**Defect formation energy and outward shift of the neighbours of point defects in crystals that contain gallium**

We calculate the defect formation energy and outward shift of the neighbours of 9 point defects in crystals that contain gallium with SevenNet-0+D3(BJ), using SevenNet, and collect the results in the table below.

```
crystal      crystal structure                                                                                                 defect  defect formation energy (eV)  mean outward shift of neighbours (Å)
Al2GaP3                   P3m1                                                    P vacancy (next to 1 Al and 3 Ga), cell of 23 atoms                           3.0                                 -0.30
Ga3InSe2S2                P3m1                                                             S vacancy (next to 3 Ga), cell of 31 atoms                           2.5                                 -0.08
GaInS3                     R32                                                                           In vacancy, cell of 29 atoms                           2.1                                  0.09
GaAs               zinc blende                                                                    Ga-on-As antisite, cell of 54 atoms                           1.9                                  0.01
AlGa2Te3                  C2/m                                                            Te vacancy (next to 3 Ga), cell of 35 atoms                           1.6                                 -0.49
AlGaAsP                    R3m                                                                    As-on-Al antisite, cell of 28 atoms                           1.5                                  0.04
AlGa2In2As5                R3m                                                      In-on-As antisite (site 2 of 5), cell of 30 atoms                           1.4                                  0.10
Ga2In2SeS3                P3m1  Ga-on-In antisite (next to 1 In and 3 Se), +1.5% biaxial strain in the (0001) plane, cell of 32 atoms                          -0.3                                 -0.14
ScAl2GaO6                   R3                                                                    Al-on-Ga antisite, cell of 40 atoms                          -2.9                                 -0.05
```

The defect formation energy ranges from -2.9 eV for the Al-on-Ga antisite in ScAl2GaO6 to 3.0 eV for the P vacancy in Al2GaP3. The outward shift of the neighbours and the defect formation energy show no clear relation in this table.